# A table of minimum direct gap, electron affinity and ionisation energy for single layers

This table gathers minimum direct gap, electron affinity and ionisation energy for 6 single layers. All of them came from HSE06@PBE calculations run in GPAW 26.7.0. The structures used here had first been relaxed with r2SCAN+D3(BJ).

| crystal | minimum direct gap (eV) | electron affinity (eV) | ionisation energy (eV) |
|---|---|---|---|
| CdBr2 | 4.42 | 3.564 | 7.988 |
| GaTeCl | 3.38 | 3.842 | 7.027 |
| MgZnI4 | 3.28 | 3.858 | 6.832 |
| SnSe2 | 1.82 | 5.000 | 6.460 |
| Bi2TeSe2 | 1.83 | 4.546 | 6.217 |
| SnO | 3.65 | 2.624 | 6.034 |

Among these crystals, SnSe2 had the largest electron affinity, at 5.000 eV, and SnO the smallest, at 2.624 eV. The minimum direct gap and the electron affinity tended to move in opposite directions in this table. A counterexample came from CdBr2 and SnO: with 4.42 eV the minimum direct gap of CdBr2 was larger than the 3.65 eV of SnO, but its electron affinity of 3.564 eV was larger than 2.624 eV.